### Table of distance to the site's neighbours and substitution energy: point defects in crystals that contain silicon

The table lists distance to the site's neighbours and substitution energy for 12 point defects in crystals that contain silicon, calculated with PBEsol in VASP.

```
crystal   crystal structure                                                              defect  mean distance to neighbours (Å)  substitution energy (eV)
Co4Si3Ge                 R3                                          Ga-doped, cell of 32 atoms                             2.56                     −0.09
Si3Sn                 P-3m1                                           P-doped, cell of 32 atoms                             2.39                      0.19
TiSi                   Cmmm                                          Hf-doped, cell of 32 atoms                             2.79                      0.32
TiTaSi2               P-6m2                                          Al-doped, cell of 36 atoms                             2.79                      0.42
SrAl2Si2              P-3m1                                          Zn-doped, cell of 30 atoms                             2.54                      0.45
Si3Ge2Sn               P3m1                                          As-doped, cell of 36 atoms                             2.54                      0.53
Si3SnC4                P3m1                                          Ge-doped, cell of 32 atoms                             1.99                      1.14
ZrCo2Si2             I4/mmm                                          Al-doped, cell of 25 atoms                             2.30                      1.36
Si3N4                  P31c                                          Al-doped, cell of 28 atoms                             1.84                      1.63
SiC                  Cmc2_1  P-doped, +2% biaxial strain in the (11-20) plane, cell of 32 atoms                             2.18                      2.22
Y2Si2O7                C2/m                                          Ga-doped, cell of 33 atoms                             1.82                      5.77
Al2SiO5                 P-1                                          Cd-doped, cell of 32 atoms                             2.16                      7.71
```

As substitution energy rises, distance to the site's neighbours mostly falls. Compare Al-doped TiTaSi2 with P-doped Si3Sn. With 0.42 eV, Al-doped TiTaSi2 has the higher substitution energy (against 0.19 eV), yet its distance to the site's neighbours of 2.79 Å is larger than the 2.39 Å of P-doped Si3Sn. P-doped SiC and Ge-doped Si3SnC4 are another exception. P-doped SiC has the higher substitution energy (2.22 eV against 1.14 eV), yet its distance to the site's neighbours is larger than that of Ge-doped Si3SnC4 (2.18 Å against 1.99 Å). The defects are neutral. Their energies are for atoms exchanged with the pure elements.